Mean nearest-neighbour distance, density and formation energy of crystals of space group P-43m

The table lists the mean nearest-neighbour distance, density and formation energy of 15 crystals of space group P-43m, calculated with PET-OMat-S in UPET.

```
crystal,mean nearest-neighbour distance (Å),density (g/cm³),formation energy (eV/atom)
AlB3P4,2.06,2.721,-0.2191
Na3YZnSe4,2.72,3.487,-0.9783
Al4AsN3,2.02,3.508,-0.8372
Li4Zn4AsP3,2.50,3.885,-0.5534
Ti3SiGe4,2.47,3.913,0.4195
AlIn3P4,2.47,4.136,-0.3246
Mg3Cu3As4,2.52,4.614,-0.1414
MgZn7Si4,2.56,4.640,0.0824
Mg4ReN4,2.09,4.910,-0.0681
SiGe4Sn3,2.56,5.037,0.0615
SiGe4Pb3,2.59,6.451,0.2442
Sn3C5,1.85,6.584,1.0822
Zr4Ni3PdSn4,2.68,7.790,-0.7019
Cu4OsN4,1.97,8.041,0.5762
V4W4Si3Sn,2.56,8.744,0.6581
```

In most cases, the crystals with the higher formation energy also have the higher density. One exception is Ti3SiGe4. Its formation energy is higher than that of Zr4Ni3PdSn4, 0.4195 eV/atom against −0.7019 eV/atom, but its density is lower, 3.913 g/cm³ against 7.790 g/cm³. These results say nothing about whether every crystal listed can be made. Some of them exist only on paper.